We report calculated mean nearest-neighbour distance, band gap and work function for 12 films that contain sulfur. Calculations used LDA in the unnamed code.

```
crystal           crystal structure                    film  mean nearest-neighbour distance (Å)  band gap (eV)  work function (eV)
ThS(110)                  rock salt                   8.0 Å                               2.7710           0.00                 3.3
Mn2SO3(100)                       –   9 Å, S at the surface                               1.8930           0.00                 6.0
Ti3Nb3S2O10(010)                  –  10 Å, S at the surface                               1.9787           0.00                 5.3
Y4Te4SeS(100)                  Imm2                   4.4 Å                               2.8181           0.00                 5.2
Ti3Ir3S2O10(100)                  –  10 Å, S at the surface                               1.9833           0.00                 6.4
TiS(10-10)                NiAs type                   8.3 Å                               2.3608           0.00                 4.2
PbS(110)                  rock salt                  14.6 Å                               2.8182           0.00                 4.5
Cu2SnS3(010)                     Cc                   5.6 Å                               2.2428           0.00                 5.2
MnNiS2(10-10)                  R-3m                   4.8 Å                               2.1369           0.00                 5.4
TaPbS2(11-20)              P6_3/mmc                   8.2 Å                               2.5035           0.00                 4.2
MnZnS2(110)                  P4/mmm                   7.3 Å                               2.4175           0.00                 4.5
MnZn3Sn2S6(110)                   –  7 Å, Sn at the surface                               2.4711           0.00                 4.0
```

Among the listed crystals, mean nearest-neighbour distance is largest for PbS(110) (2.8182 Å) and smallest for Mn2SO3(100) (1.8930 Å). Crystals with a larger mean nearest-neighbour distance tend to have a smaller work function.

Y4Te4SeS(100) deviates from this trend: its mean nearest-neighbour distance (2.8181 Å) exceeds that of TiS(10-10) (2.3608 Å), yet its work function (5.2 eV) is larger than that of TiS(10-10) (4.2 eV). Another exception concerns PbS(110) and MnZn3Sn2S6(110). Although PbS(110) has the larger mean nearest-neighbour distance of the two (2.8182 Å against 2.4711 Å), the work function of PbS(110) is larger (4.5 eV against 4.0 eV).